The table below gives the outward shift of the neighbours and maximum shift of a host atom for 9 point defects in crystals that contain nitrogen, all of them calculated with PBE in the unnamed plane-wave code.

\begin{tabular}{lrrrr}
\hline
crystal & crystal structure & defect & mean outward shift of neighbours (Å) & max. shift of a host atom (Å) \\
\hline
HfN & I4/mmm & Hf vacancy, +0.75\% biaxial strain in the (001) plane, cell of 31 atoms & 0.1 & 0.066 \\
YSc2Al3N6 & Cm & N vacancy (site 1 of 6), cell of 23 atoms & 0.0 & 0.123 \\
Ta2NbCN2 & Pm & Nb vacancy, cell of 35 atoms & 0.1 & 0.129 \\
GaIn2B3P3N3 & P31m & Ga-on-In antisite, cell of 36 atoms & -0.1 & 0.130 \\
YSc2InN4 & R3m & Y vacancy, cell of 31 atoms & 0.1 & 0.158 \\
Y2Sc3N5 & I4/mmm & Sc vacancy (site 2 of 2), cell of 49 atoms & 0.2 & 0.289 \\
Al2PN & P3m1 & P-on-N antisite, cell of 72 atoms & 0.3 & 0.320 \\
Ga2In2AsPN2 & Pm & In vacancy (site 4 of 4), cell of 23 atoms & 0.4 & 0.436 \\
AlGaPN & Pmm2 & Al vacancy, cell of 31 atoms & 0.3 & 0.643 \\
\hline
\end{tabular}

The outward shift of the neighbours ranges from -0.1 Å for the Ga-on-In antisite in GaIn2B3P3N3 to 0.4 Å for the In vacancy in Ga2In2AsPN2. I observe a general tendency for the outward shift of the neighbours to be larger in crystals whose maximum shift of a host atom is larger, with some exceptions. I find a departure from this tendency in the Ga-on-In antisite in GaIn2B3P3N3 and the Hf vacancy in HfN. The maximum shift of a host atom is 0.130 Å for the Ga-on-In antisite in GaIn2B3P3N3 and 0.066 Å for the Hf vacancy in HfN, so it is larger for the Ga-on-In antisite in GaIn2B3P3N3, yet the outward shift of the neighbours of the Ga-on-In antisite in GaIn2B3P3N3, -0.1 Å, is smaller than the 0.1 Å of the Hf vacancy in HfN.